## Values of mean nearest-neighbour distance, density and formation energy in crystals of space group C2/m that contain nitrogen

Here are 14 crystals of space group C2/m that contain nitrogen with their mean nearest-neighbour distance, density and formation energy. The values were calculated with SevenNet-l3i5, using SevenNet. Unlike the other columns, the mean atomic mass is simply worked out from the formula and is not a computed result.

```
crystal      mean nearest-neighbour distance (Å)  mean atomic mass (u)  density (g/cm³)  formation energy (eV/atom)
Sc5Al2N7                                    2.12                 26.91              4.2                      -1.675
Sc6AlN7                                     2.18                 28.20              4.2                      -1.799
YSc4AlN6                                    2.21                 31.65              4.5                      -1.687
Sc3InN4                                     2.26                 38.21              5.3                      -1.379
Sc5In2N7                                    2.26                 39.46              5.5                      -1.304
ScAlInN3                                    2.07                 38.13              5.7                      -0.830
Sc2AlGaInN5                                 2.17                 37.15              5.7                      -0.912
ZrTiN2                                      2.17                 41.78              6.3                      -1.683
TaAlN2O                                     1.92                 50.39              7.0                      -1.441
Ga3InN4                                     2.08                 47.50              7.0                       0.095
ZrNb2N3                                     2.20                 53.18              7.7                      -1.198
Lu3In2N5                                    2.36                 82.46             10.3                      -1.059
Ta2Nb2CrN5                                  2.10                 66.97             10.6                      -0.806
Hf7NbN8                                     2.23                 90.90             13.0                      -1.699
```

The density and the mean atomic mass mostly move together in this table, with a higher density usually meaning a higher mean atomic mass. Compare Sc2AlGaInN5 with Sc3InN4: the density is 5.7 g/cm³ for Sc2AlGaInN5 and 5.3 g/cm³ for Sc3InN4, so Sc2AlGaInN5 has the higher density. Even so, its mean atomic mass of 37.15 u is lower than the 38.21 u of Sc3InN4. The reason Sc3InN4 ends up less dense than Sc2AlGaInN5, despite heavier atoms, is the room each atom occupies. In Sc3InN4 it is 11.9 Å³ per atom, in Sc2AlGaInN5 only 10.9 Å³. Density is simply mean atomic mass over volume per atom, and here the volume wins. Among the 3 crystals that contain niobium, the density averages 10.4 g/cm³, while the other crystals average 6.0 g/cm³.